# On the density and lattice parameter a of crystals of space group P3m1 that contain nitrogen

The table lists the density and lattice parameter a of 17 crystals of space group P3m1 that contain nitrogen, calculated with PBE+D4 in CP2K. The mean atomic mass is not a result of the calculations but follows directly from the formula.

```
crystal     density (g/cm³)  a (Å)  mean atomic mass (u)
AlBN2                   3.3   2.85                 16.45
Al2PN                   2.8   3.45                 24.74
GaBPN                   4.4   3.18                 31.38
BAsPN                   4.0   3.11                 32.68
Al2Ga2AsN3              4.9   3.28                 38.79
GaBAsN                  5.5   3.28                 42.37
InBPN                   5.1   3.35                 42.65
Ga2PN                   4.9   3.52                 46.11
GaInN2                  6.4   3.38                 53.14
GaBSbN                  5.9   3.47                 54.08
AlIn2AsN2               5.8   3.23                 59.93
Ga4As3N                 5.4   3.83                 64.71
InBSbN                  6.2   3.62                 65.35
In2PN                   5.5   3.85                 68.66
AlInSbN                 5.3   3.90                 69.39
GaInSbN                 6.1   3.90                 80.08
AlIn2Sb2N               5.5   4.15                 85.69
```

Crystals with a larger lattice parameter a tend to have a higher mean atomic mass as well, though not without exception. Al2PN and AlIn2AsN2 go against this tendency: Al2PN has the larger lattice parameter a of the two (3.45 Å against 3.23 Å), yet its mean atomic mass, 24.74 u, is lower than that of AlIn2AsN2, 59.93 u. No crystal here exceeds AlIn2Sb2N in lattice parameter a, and none falls below AlBN2.